Calculated densities of states near the Fermi level for crystals that contain indium

For 11 crystals that contain indium, the densities of states near the Fermi level were calculated with PBE using FLEUR MaX-R8.1, and the results are given below. The column for mean atomic mass follows from the formula of each crystal and does not depend on the calculations.

| crystal | DOS within 0.2 eV of the Fermi level (states/eV per atom) | mean atomic mass (u) |
|---|---|---|
| GaIn4As4P (I4mm) | 0.6 | 86.0 |
| Zr2InCo2 (P4/mbm) | 0.9 | 83.0 |
| In3Au4Sn (Pmm2) | 0.3 | 156.4 |
| InAgPCl (P-6m2) | 0.5 | 72.3 |
| Ga2InAg (C2/m) | 0.3 | 90.5 |
| Sc3InB (Pm-3m) | 1.0 | 52.1 |
| In3Ag2 (P-3m1) | 0.4 | 112.0 |
| GaInSbAs (P3m1) | 0.1 | 95.3 |
| In5Cu2 (I4/mmm) | 0.4 | 100.2 |
| YZnIn (Imma) | 0.8 | 89.7 |
| InAlSb2 (R-3m) | 0.6 | 96.3 |

- The highest density of states near the Fermi level belongs to Sc3InB, at 1.0 states/eV per atom, while GaInSbAs has the lowest, at 0.1 states/eV per atom.
- The mean atomic mass and the density of states near the Fermi level tend to move in opposite directions: a higher mean atomic mass usually goes with a lower density of states near the Fermi level.
- An exception is In3Ag2, whose mean atomic mass of 112.0 u is higher than that of GaInSbAs (95.3 u), while its density of states near the Fermi level, 0.4 states/eV per atom, is higher than that of GaInSbAs, 0.1 states/eV per atom.
- Grouping the crystals shows that the 3 which contain gallium reach a mean density of states near the Fermi level of 0.3 states/eV per atom, against 0.6 states/eV per atom for the others.
- The mean atomic mass is almost equal for GaInSbAs and InAlSb2, at 95.3 u and 96.3 u, while the density of states near the Fermi level differs clearly, at 0.1 states/eV per atom and 0.6 states/eV per atom.